The table lists the effective hole mass and band gap of 13 crystals that contain indium, calculated with TPSS in VASP 6.6.1. These calculations start from structures relaxed with another method, PBEsol. The column for mean atomic mass is derived from the formula alone.

```
crystal	hole mass (mₑ)	mean atomic mass (u)	band gap (eV)
Y3AlIn2N6 (P31m)	2.01	51	0.7
Al6Ga4InBSb12 (Cm)	0.13	84	0.8
AlGa3In2N6 (P31m)	0.36	46	1.2
Al2GaIn2P5 (Cm)	0.27	51	1.3
Al4GaIn5P10 (Pm)	0.27	53	1.3
Al2Ga2InP5 (Pm)	0.29	46	1.4
AlGa2In2P5 (Imm2)	0.23	55	1.4
AlInP2 (P3m1)	0.32	51	1.6
Al3GaIn2P6 (P31m)	0.32	47	1.6
Y3Ga2InN6 (Cm)	0.69	50	1.6
Al3Ga2InP6 (P31m)	0.32	43	1.6
Sc2AlInO6 (P-6m2)	1.29	33	2.6
ScAl2InO6 (R3)	1.97	31	3.6
```

The effective hole mass ranges from 0.13 mₑ for Al6Ga4InBSb12 to 2.01 mₑ for Y3AlIn2N6. As a tendency, mean atomic mass and effective hole mass move in opposite directions across these crystals. Against this tendency, Y3AlIn2N6 combines a higher mean atomic mass than Al3Ga2InP6 (51 u against 43 u) with an effective hole mass that is larger (2.01 mₑ against 0.32 mₑ). Averaged over the 9 crystals that contain gallium, the effective hole mass is 0.32 mₑ, compared with 1.40 mₑ for the rest.